### Mean nearest-neighbour distance and surface energy for a set of films with (11-20) faces

Table entries give the mean nearest-neighbour distance and surface energy for 9 films with (11-20) faces. These values come from PET-MAD-S 1.6 calculations carried out in UPET 0.3.1.

| crystal | crystal structure | film | mean nearest-neighbour distance (Å) | surface energy (J/m²) |
|---|---|---|---|---|
| MoP(11-20) | WC type | 9.7 Å | 2.41 | 2.54 |
| ZrMoN2(11-20) | P-6m2 | 5.9 Å | 2.10 | 2.37 |
| SnGeSiC(11-20) | R3m | 9.4 Å | 2.05 | 1.21 |
| ZnS(11-20) | wurtzite | 5.8 Å | 2.27 | 0.54 |
| Al2Ga3Sb5(11-20) | R3m | 4.4 Å | 2.62 | 0.52 |
| Zn2SeS(11-20) | R3m | 4.0 Å | 2.28 | 0.39 |
| CdSnTe2(11-20) | R-3m | 6.5 Å | 2.89 | 0.38 |
| Cd2AsCl(11-20) | R3m | 8.8 Å | 2.56 | 0.21 |
| HgCdTe2(11-20) | P3m1 | 4.6 Å | 2.76 | 0.19 |

The mean nearest-neighbour distance ranges from 2.05 Å for SnGeSiC(11-20) to 2.89 Å for CdSnTe2(11-20). A higher surface energy usually goes together with a smaller mean nearest-neighbour distance in this table. The tendency does not hold for MoP(11-20) and SnGeSiC(11-20). Of the two, MoP(11-20) has the higher surface energy, at 2.54 J/m² compared with 1.21 J/m². Its mean nearest-neighbour distance, however, is larger: 2.41 Å compared with 2.05 Å.